# Comparing mean nearest-neighbour distance and in-plane Young's modulus in sheets that contain zinc

Let me start with what is in the table: 15 sheets that contain zinc and their mean nearest-neighbour distance and in-plane Young's modulus, each value from a VASP calculation with PBEsol.

\begin{tabular}{lrr}
\hline
crystal & mean nearest-neighbour distance (Å) & in-plane Young's modulus (N/m) \\
\hline
ZnHgI4 & 2.850 & 18 \\
ZnHgCl4 & 2.492 & 19 \\
ZnSnBr6 & 2.604 & 20 \\
ZnGeBr6 & 2.504 & 22 \\
ZnSiBr6 & 2.430 & 25 \\
CaZnCl4 & 2.505 & 30 \\
ZnCdBr4 & 2.642 & 30 \\
ZnBr2 & 2.601 & 34 \\
MgZnCl4 & 2.461 & 38 \\
Zn2PCl & 2.322 & 45 \\
Zn2PBr & 2.350 & 59 \\
Zn2PI & 2.392 & 61 \\
ZnIn2Se4 & 2.549 & 75 \\
ZnAl2O4 & 1.796 & 85 \\
ZnIn2O4 & 2.040 & 130 \\
\hline
\end{tabular}

- On the whole, mean nearest-neighbour distance and in-plane Young's modulus pull in opposite directions, in the sense that crystals whose mean nearest-neighbour distance is larger mostly have a lower in-plane Young's modulus.
- Not every pair fits. With 2.549 Å, ZnIn2Se4 has a larger mean nearest-neighbour distance than ZnSiBr6 (2.430 Å), and still its in-plane Young's modulus of 75 N/m is higher than that of ZnSiBr6, 25 N/m.
- If we look down the in-plane Young's modulus column, ZnIn2O4 has the highest in-plane Young's modulus, 130 N/m, while ZnHgI4 has the lowest in-plane Young's modulus, 18 N/m.